# Mean nearest-neighbour distance, elastic constant C33, band gap and minimum optical phonon frequency of crystals that contain arsenic

Calculations with PBE in the unnamed code give the mean nearest-neighbour distance, elastic constant C33, band gap and minimum optical phonon frequency of the 13 crystals that contain arsenic shown in the table.

| crystal | structure | mean nearest-neighbour distance (Å) | C33 (GPa) | band gap (eV) | min. optical phonon at Γ (cm⁻¹) |
|---|---|---|---|---|---|
| Ba2AuPtAs2 | P-6m2 | 2.864 | 81 | 0.0 | 46 |
| In2AsP | P3m1 | 2.615 | 106 | 0.0 | 36 |
| Mg4SiSn3As8 | P3m1 | 2.523 | 77 | 0.0 | 32 |
| GaInAs2N4 | P3m1 | 2.014 | 171 | 0.0 | 77 |
| Ga6As | R-3m | 2.454 | 75 | 0.0 | 43 |
| MgGa2As2 | R-3m | 2.581 | 107 | 0.0 | 68 |
| GaIn2SbAs2 | P-3m1 | 2.833 | 77 | 0.0 | 49 |
| MgAl2As2 | R-3m | 2.583 | 115 | 0.0 | 81 |
| Al4In4Sb3AsP4 | R3m | 2.492 | 109 | 0.2 | 47 |
| Al2SbAs | P3m1 | 2.543 | 121 | 0.3 | 56 |
| K4ZnBiAs | R3m | 3.051 | 32 | 0.5 | 25 |
| Al2SbAs | P-4m2 | 2.558 | 88 | 0.7 | 79 |
| K4ZnSbAs | R3m | 3.025 | 35 | 0.8 | 30 |

The elastic constant C33 ranges from 32 GPa for K4ZnBiAs to 171 GPa for GaInAs2N4. A higher minimum optical phonon frequency mostly goes with a higher elastic constant C33 in this table. Compare GaIn2SbAs2 and In2AsP: the minimum optical phonon frequency is 49 cm⁻¹ for GaIn2SbAs2 and 36 cm⁻¹ for In2AsP, so GaIn2SbAs2 has the higher minimum optical phonon frequency. Its elastic constant C33, however, is lower: 77 GPa against 106 GPa. These results say nothing about whether each crystal can be made, and some of the crystals are known only from calculations.